**Table of electron affinity, minimum direct gap and ionisation energy for films that contain nitrogen**

The table below gives the electron affinity, minimum direct gap and ionisation energy of 18 films that contain nitrogen, all calculated with PBEsol in Quantum ESPRESSO 7.5. The crystal structures had previously been relaxed with PBE.

```
crystal           crystal structure                    film  electron affinity (eV)  minimum direct gap (eV)  ionisation energy (eV)
AlNO4(100)                      I-4                   9.2 Å                     4.6                    2.810                    7.35
BN(110)                 zinc blende                   9.0 Å                     4.5                    2.613                    6.70
LaNO4(110)                 I4_1/amd                  10.0 Å                     3.0                    3.101                    6.10
Si3N4(0001)                  P6_3/m                   4.4 Å                     4.7                    1.329                    5.89
GaAlN2(11-20)                  P3m1                   9.5 Å                     3.7                    2.211                    5.88
Ge15P2N18(0001)                   –   8 Å, P at the surface                     4.8                    0.939                    5.77
AlN(10-10)                 wurtzite                  10.8 Å                     3.1                    2.669                    5.71
Ge15As2N18(0001)                  –  8 Å, As at the surface                     4.7                    0.941                    5.55
ZnGeN2(100)                  Pna2_1                  13.8 Å                     4.5                    0.993                    5.54
B2PN(11-20)                     R3m                   5.8 Å                     4.3                    1.138                    5.40
GaInN2(010)                  Pmc2_1                  17.7 Å                     4.8                    0.419                    5.19
AlBN2(11-20)                      –   9 Å, N at the surface                     2.7                    2.589                    5.11
Al2PN(11-20)                   P3m1                  10.5 Å                     4.1                    0.906                    5.04
YAl3N4(11-20)                  P3m1                   8.2 Å                     2.4                    2.134                    4.55
HfNF(100)                    Pmn2_1                   8.3 Å                     2.4                    1.942                    4.38
Sc2AlN3(001)                   Immm                  18.5 Å                     2.8                    0.716                    3.41
Sr4BrN2F(11-20)                   –  8 Å, Br at the surface                     2.1                    0.795                    2.85
Sr2NF(11-20)                      –   8 Å, F at the surface                     1.8                    0.610                    2.44
```

A higher ionisation energy generally goes with a larger minimum direct gap in this table, with some exceptions. One exception is Ge15P2N18(0001): its ionisation energy of 5.77 eV is higher than the 5.11 eV of AlBN2(11-20), but its minimum direct gap, 0.939 eV, is smaller than that of AlBN2(11-20), 2.589 eV. Of the crystals listed, LaNO4(110) has the largest minimum direct gap, at 3.101 eV, and GaInN2(010) the smallest, at 0.419 eV.